Calculated minimum direct gap and lattice parameter a of crystals of space group P-3m1

For 6 crystals of space group P-3m1, minimum direct gap and lattice parameter a were calculated with vdW-DF, using SIESTA 5.4.2. The mean atomic mass is not a calculated result. It follows from the formula.

```json
[
  {"crystal": "HgGe2Br6", "minimum direct gap (eV)": 2.171, "mean atomic mass (u)": 91.7, "a (Å)": 4.1277},
  {"crystal": "CdGe2Br6", "minimum direct gap (eV)": 2.490, "mean atomic mass (u)": 81.9, "a (Å)": 4.1112},
  {"crystal": "Hf2CN4", "minimum direct gap (eV)": 2.755, "mean atomic mass (u)": 60.7, "a (Å)": 3.5626},
  {"crystal": "Zr2CN4", "minimum direct gap (eV)": 2.311, "mean atomic mass (u)": 35.8, "a (Å)": 3.5978},
  {"crystal": "Ti2CN4", "minimum direct gap (eV)": 1.401, "mean atomic mass (u)": 23.4, "a (Å)": 3.3501},
  {"crystal": "AlBN2", "minimum direct gap (eV)": 2.084, "mean atomic mass (u)": 16.5, "a (Å)": 2.8976}
]
```

Where the mean atomic mass is higher, the lattice parameter a is usually larger too. Compare Hf2CN4 and Zr2CN4: the mean atomic mass is higher for Hf2CN4 (60.7 u, against 35.8 u), but the lattice parameter a is smaller (3.5626 Å, against 3.5978 Å). Lattice parameter a ranges from 2.8976 Å for AlBN2 to 4.1277 Å for HgGe2Br6.